For 11 crystals that contain ruthenium, the table gives the maximum zone-centre phonon frequency without LO shift, mean nearest-neighbour distance and minimum optical phonon frequency. These are calculated values, obtained with PBE in CP2K. The mean atomic mass is fixed by the composition, so it is given here without any calculation.

| crystal | structure | mean atomic mass (u) | max. phonon at Γ, no LO shift (cm⁻¹) | mean nearest-neighbour distance (Å) | min. optical phonon at Γ (cm⁻¹) |
|---|---|---|---|---|---|
| CoRu2Si6 | Immm | 48 | 430.3 | 2.32 | 153.9 |
| LiGa2Ru | Heusler | 62 | 384.2 | 2.64 | 155.8 |
| RuSi | P2_13 | 65 | 437.3 | 2.40 | 158.1 |
| NbAlCoRu | P4mm | 70 | 366.2 | 2.62 | 154.2 |
| Ru2SiGe | Pmn2_1 | 76 | 379.2 | 2.48 | 119.5 |
| TiAlIrRu | P4mm | 92 | 403.8 | 2.63 | 138.3 |
| AgRu3 | P4/mmm | 103 | 198.2 | 2.68 | 101.1 |
| Ag3Ru | Cu3Au type | 106 | 179.0 | 2.89 | 111.9 |
| TiTaRu2 | P4/mmm | 108 | 257.9 | 2.70 | 120.5 |
| Ta4Al3Ru | Im-3m | 113 | 308.8 | 2.77 | -105.5 |
| IrRu | P4/mmm | 147 | 170.5 | 2.71 | 147.3 |

The minimum optical phonon frequency is highest for RuSi, at 158.1 cm⁻¹, and lowest for Ta4Al3Ru, at -105.5 cm⁻¹. The mean atomic mass and the minimum optical phonon frequency tend to move in opposite directions: crystals with a higher mean atomic mass usually have a lower minimum optical phonon frequency. IrRu and AgRu3 go against the tendency. Although the mean atomic mass of IrRu is higher (147 u versus 103 u), its minimum optical phonon frequency is higher than that of AgRu3 (147.3 cm⁻¹ versus 101.1 cm⁻¹). The same kind of exception appears with RuSi and CoRu2Si6. Here RuSi is the one with the higher mean atomic mass, 65 u as opposed to 48 u, yet the minimum optical phonon frequency of RuSi, 158.1 cm⁻¹, is higher than the 153.9 cm⁻¹ found for CoRu2Si6. If we take the 3 crystals that contain aluminium, their minimum optical phonon frequency averages 62.3 cm⁻¹. For the rest of the table the average is 133.5 cm⁻¹.

Negative entries in this phonon table should not be read as ordinary frequencies. They mark imaginary frequencies, and an imaginary frequency tells us that the structure is not stable in the form given.